Here we compare 7 crystals that contain iridium. For each one the table gives the Fermi velocity and density of states near the Fermi level. The values come from r2SCAN+rVV10 calculations in VASP 6.6.1. The geometries are those relaxed with PBE, not with the method used for the values.

| crystal | mean Fermi velocity (×10⁵ m/s) | DOS within 0.2 eV of the Fermi level (states/eV per atom) |
|---|---|---|
| Ir2P (antifluorite) | 10.8 | 0.3 |
| AlPtIr (P3m1) | 7.6 | 0.3 |
| ZrIr (CsCl type) | 6.1 | 0.9 |
| IrMo (Pmma) | 5.6 | 0.7 |
| IrTe2 (CdI2 type) | 5.6 | 0.6 |
| CoIr (R-3m) | 4.0 | 1.1 |
| Co2NiIr (Pmm2) | 3.2 | 0.8 |

Crystals with a higher Fermi velocity mostly have a lower density of states near the Fermi level. An exception is ZrIr against IrMo: ZrIr has the higher Fermi velocity of the two (6.1 ×10⁵ m/s against 5.6 ×10⁵ m/s), yet its density of states near the Fermi level of 0.9 states/eV per atom is higher than that of IrMo (0.7 states/eV per atom).